Table: effective hole mass, minimum direct gap, electronic permittivity and static permittivity for crystals that contain strontium

Below are the effective hole mass, minimum direct gap, electronic permittivity and static permittivity of 9 crystals that contain strontium. None of these numbers comes from experiment. They were all calculated in VASP at the PBE level.

| crystal | structure | hole mass (mₑ) | minimum direct gap (eV) | electronic relative permittivity | static relative permittivity |
|---|---|---|---|---|---|
| SrLi4S2Br2 | P4/mmm | 0.962 | 2.659 | 3.444 | 10.14 |
| SrS | rock salt | 0.535 | 2.968 | 4.651 | 11.88 |
| Sr2H3I | P-3m1 | 0.333 | 2.685 | 4.544 | 12.62 |
| Sr2SO | R-3m | 0.637 | 2.890 | 4.451 | 18.54 |
| Sr2Bi2BrClO4 | Amm2 | 2.857 | 3.386 | 4.202 | 18.58 |
| SrO | rock salt | 0.845 | 3.394 | 3.804 | 20.31 |
| Sr2HfGeO6 | Fm-3m | 1.179 | 4.191 | 4.308 | 31.06 |
| Sr2HfSnO6 | P4/m | 1.152 | 3.697 | 4.279 | 41.66 |
| Sr2TiSnO6 | Fm-3m | 1.131 | 3.051 | 4.943 | 55.29 |

A rough rule holds in this set. A larger minimum direct gap tends to come with a larger effective hole mass. Treat it as a tendency only. Not every pair follows the trend. For SrS the minimum direct gap is 2.968 eV and the effective hole mass is 0.535 mₑ. For SrLi4S2Br2 they are 2.659 eV and 0.962 mₑ. So SrS has the larger minimum direct gap, but its effective hole mass is smaller. Now group the crystals. Take the 6 that contain oxygen. Their effective hole mass averages 1.300 mₑ. For the rest, the average is 0.610 mₑ. Start with the extremes. Sr2Bi2BrClO4 has the largest effective hole mass in the table, at 2.857 mₑ. Sr2H3I has the smallest, at 0.333 mₑ. These results say nothing about whether each crystal can be made. A few of them are known only on paper.